**Computed band gaps across crystals of space group Cmm2 that contain oxygen**

This page gives calculated band gaps for 9 crystals of space group Cmm2 that contain oxygen. The calculations were done in VASP 6.6.1 at the SCAN level. Before these calculations, all structures were relaxed with r2SCAN. Unlike the other columns, the mean atomic mass needs no calculation beyond the formula.

| crystal | band gap (eV) | mean atomic mass (u) |
|---|---|---|
| Ti2NbVO8 | 0.00 | 30.63 |
| Ir2RuWO8 | 0.00 | 66.45 |
| Zr2NbVO8 | 0.00 | 37.86 |
| TaNb2VO8 | 0.00 | 45.47 |
| NbVIr2O8 | 0.44 | 54.69 |
| TiIr2WO8 | 0.73 | 62.01 |
| Hf2NbVO8 | 0.82 | 52.40 |
| SiGeSn2O8 | 2.17 | 38.84 |
| Zr2SiGeO8 | 3.09 | 34.26 |

Crystals that contain niobium (5 of them) have a mean band gap of 0.25 eV, compared with 1.50 eV for the others. For these crystals, knowing the mean atomic mass tells you little about the band gap.